With VASP, the distance to the site's neighbours and maximum gap near the Fermi level were computed at the LAK level for 6 point defects in crystals that contain lithium, which are collected in the following table.

```
crystal     crystal structure                      defect  mean distance to neighbours (Å)  max. gap near the Fermi level (eV)
LiNbO2               P6_3/mmc                      25% Se                            2.646                               0.827
Li4PbSe2I2             P4/mmm                       25% S                            2.621                               1.042
Li2ZrTeO6                  R3                      25% Pb                            2.475                               1.492
NaLiNb2O6                  R3  Mg-doped, cell of 40 atoms                            2.126                               3.546
LiTaO3                    R3c                      25% Hf                            2.077                               4.360
Li2PtH4                I4/mmm  Ag-doped, cell of 28 atoms                            1.748                               1.226
```

For most crystals in the table, a larger distance to the site's neighbours is accompanied by a smaller maximum gap near the Fermi level. One deviation is found for Mg-doped NaLiNb2O6 and Ag-doped Li2PtH4. The distance to the site's neighbours is 2.126 Å for Mg-doped NaLiNb2O6 and 1.748 Å for Ag-doped Li2PtH4, while the maximum gap near the Fermi level is 3.546 eV and 1.226 eV, so the maximum gap near the Fermi level of Mg-doped NaLiNb2O6 is larger despite its larger distance to the site's neighbours.